# Volume per atom and density for a set of crystals with the hcp structure

Below are 14 crystals with the hcp structure with their volume per atom and density. The values come from revPBE calculations run in VASP.

```
crystal  volume per atom (Å³)  density (g/cm³)
Fe                       10.3              9.0
Ir                       14.7             21.7
Se                       22.8              5.7
V                        14.1              6.0
Ga                       19.6              5.9
Cu                       12.4              8.5
Sn                       28.3              7.0
Ni                       11.1              8.8
Pb                       32.8             10.5
Pt                       15.9             20.3
C                         7.0              2.8
Hf                       22.9             12.9
In                       28.6              6.7
Mo                       16.3              9.8
```

Pb has the largest volume per atom in the table, 32.8 Å³. The smallest volume per atom belongs to C, at 7.0 Å³. No clear trend links the densities to the volumes per atom in these data. The density follows from two numbers: the mean atomic mass and the volume per atom. Their ratio, in u per Å³, times 1.6605 gives the density in g/cm³.